Comparing crystals that contain gallium by band gaps

For 14 crystals that contain gallium we calculated the band gaps with rSCAN in GPAW, and the results are in the table below. We relaxed the structures with LDA first and then ran the calculations on them. Unlike the other columns, the mean atomic mass needs no calculation beyond the formula.

```
crystal             band gap (eV)  mean atomic mass (u)
GaPO4 (P3_121)              5.557                    27
AlGa2InO6 (R3)              3.587                    38
Ga3InO6 (R3)                3.062                    42
ScGaIn2O6 (R3)              3.230                    44
TaGaO4 (P3_121)             5.298                    52
GaInN2 (P3m1)               0.811                    53
GaAlAs2 (Cm)                1.429                    62
GaAlAs2 (R3m)               1.470                    62
Ga2In4As3P3 (Cm)            0.819                    76
Al3Ga3Sb5P (P3m1)           0.000                    77
Ga2InAs3 (Imm2)             0.729                    80
Al3Ga3Sb5As (P3m1)          0.000                    81
Ga3Sb2As (I-4m2)            0.541                    88
Ga2CdTe4 (I-4)              1.379                   109
```

There is a rough trend that the mean atomic mass is lower where the band gap is larger. Ga2CdTe4 and Al3Ga3Sb5P do not follow this. The band gap of Ga2CdTe4 is larger (1.379 eV versus 0.000 eV), but its mean atomic mass of 109 u is higher than the 77 u of Al3Ga3Sb5P.

The same happens with TaGaO4 and Ga3InO6. Of the two, TaGaO4 has the larger band gap (5.298 eV vs. 3.062 eV), while its mean atomic mass (52 u) is higher than that of Ga3InO6 (42 u). Crystals that contain oxygen (5 of them) have a mean band gap of 4.147 eV, compared with 0.798 eV for the others.